The defect formation energy and density of states near the Fermi level of nitrogen vacancies

Calculations with r2SCAN, performed in VASP, provide the defect formation energy and density of states near the Fermi level of 8 nitrogen vacancies, which are shown in the table.

| crystal | crystal structure | defect | defect formation energy (eV) | DOS within 0.4 eV of the Fermi level (states/eV per atom) |
|---|---|---|---|---|
| Ti4MoN5 | C2/m | N vacancy (next to 2 Mo and 4 Ti), cell of 29 atoms | 1.972 | 0.38 |
| ZrTi2N3 | I4/mmm | N vacancy (next to 5 Ti and 1 Zr), cell of 29 atoms | 3.334 | 0.43 |
| Zr2HfTiN4 | P2/m | N vacancy (next to 1 Hf, 2 Ti and 3 Zr), cell of 31 atoms | 3.332 | 0.36 |
| Zr3InN2 | P6_3/mmc | N vacancy, cell of 35 atoms | 3.893 | 0.46 |
| TiNbCN | P-6m2 | N vacancy (next to 1 Nb and 4 Ti), cell of 35 atoms | 3.567 | 0.45 |
| ZrTiCN | P4/mmm | N vacancy, cell of 31 atoms | 2.875 | 0.28 |
| Zr2CN | P4/mmm | N vacancy, cell of 31 atoms | 3.971 | 0.24 |
| WMo7N8 | Pmm2 | N vacancy (site 3 of 4), cell of 31 atoms | 1.575 | 0.38 |

Among the crystals in the table, the N vacancy in Zr2CN has the highest defect formation energy, at 3.971 eV, and the N vacancy in WMo7N8 the lowest, at 1.575 eV. For the crystals listed, the defect formation energy and the density of states near the Fermi level appear to vary independently of each other. Grouping the table shows a difference in defect formation energy: a mean of 3.481 eV for the 5 crystals that contain zirconium, and 2.371 eV for the rest. The defect energies are for neutral defects, with atoms exchanged with the pure elements.